Below you will find 14 crystals that contain silver, together with their bulk modulus, formation energy and shear modulus. These numbers were calculated using UPET 0.3.1 and PET-OMat-S.

```
crystal       structure  bulk modulus (GPa)  formation energy (eV/atom)  shear modulus (GPa)
V2AgSb3           P-4m2               98.11                       0.089                   38
MgAg2HgAs2S6         P1               27.34                      -0.323                   14
ThAg2            P6/mmm               81.49                      -0.178                   30
VAg8             I4/mmm               84.88                       0.140                   23
Ag4AuBi              C2               76.35                       0.037                   17
AgMo7              C2/m              224.76                       0.245                   85
Ca2Ga3Ag3            Pm               50.36                      -0.299                   21
CeCo3Ag2         P6/mmm              109.34                       0.139                   46
Li2AgSn         Heusler               41.56                      -0.322                   18
ZnFeNiAg           Pmm2              124.23                       0.142                   43
Ag3SiP7          P2_1/m               68.92                      -0.040                   34
AgMo             P4/mmm              162.55                       0.500                   45
Ni2Cu3AgSn2        Pmm2              115.92                       0.009                   31
GaCu2Ag3Pd2        Pmmm              118.68                      -0.145                   35
```

The formation energy ranges from -0.323 eV/atom for MgAg2HgAs2S6 up to 0.500 eV/atom for AgMo. Broadly speaking, where the formation energy is higher, the bulk modulus is higher as well. Compare VAg8 with GaCu2Ag3Pd2. Although VAg8 has the higher formation energy of the two (0.140 eV/atom and -0.145 eV/atom), its bulk modulus of 84.88 GPa is lower than the 118.68 GPa of GaCu2Ag3Pd2.

Whether every one of these crystals can be made is not something these calculations reveal, and some exist only on paper.